### Computed distance to the site's neighbours and substitution energy for point defects in crystals that contain germanium

The table lists the distance to the site's neighbours and substitution energy of 16 point defects in crystals that contain germanium, as calculated with r2SCAN in VASP.

```
crystal    crystal structure                      defect  mean distance to neighbours (Å)  substitution energy (eV)
Ti4AlGeC2              P-6m2  As-doped, cell of 32 atoms                            2.900                    −0.270
Cu3Ge               P6_3/mmc  Ag-doped, cell of 24 atoms                            2.679                     0.620
V3Ge                   Pm-3n  As-doped, cell of 32 atoms                            2.642                    −0.606
LiPd2Ge              Heusler  Au-doped, cell of 32 atoms                            2.640                     0.747
Pt4SiGe                 Cmmm  Sb-doped, cell of 24 atoms                            2.633                     0.920
Ca3GeO                 Pm-3m  Se-doped, cell of 40 atoms                            2.603                     5.219
LaAl2Ge2               P-3m1  Zn-doped, cell of 30 atoms                            2.577                    −0.144
Si7Ge2C3                  Cm  As-doped, cell of 36 atoms                            2.368                     0.005
Zr3GeO8                I-42m  Lu-doped, cell of 24 atoms                            2.175                     2.631
Ga4GeO8                 C2/m  Sn-doped, cell of 26 atoms                            2.087                     2.591
ZrGe3O8                 Immm  Nb-doped, cell of 24 atoms                            2.026                    −2.894
Si3GeO8                 Cmmm   B-doped, cell of 24 atoms                            1.892                     6.204
Si3Ge3N8                  R3   C-doped, cell of 28 atoms                            1.869                     2.782
Si5Ge2C3                  Cm   P-doped, cell of 30 atoms                            1.832                     0.342
CdGeO3                  R-3c  Si-doped, cell of 40 atoms                            1.831                    −2.596
ZrGeO4                I4_1/a  Si-doped, cell of 24 atoms                            1.665                    −3.217
```

Across the table, the substitution energy shows no clear dependence on the distance to the site's neighbours. The mean distance to the site's neighbours is 2.040 Å for the 7 crystals that contain oxygen and 2.460 Å for all others. A similar distance to the site's neighbours, 2.640 Å for Au-doped LiPd2Ge and 2.603 Å for Se-doped Ca3GeO, is accompanied by a clearly different substitution energy: 0.747 eV and 5.219 eV respectively.

The defects are neutral, and their energies are given for atoms exchanged with the pure elements.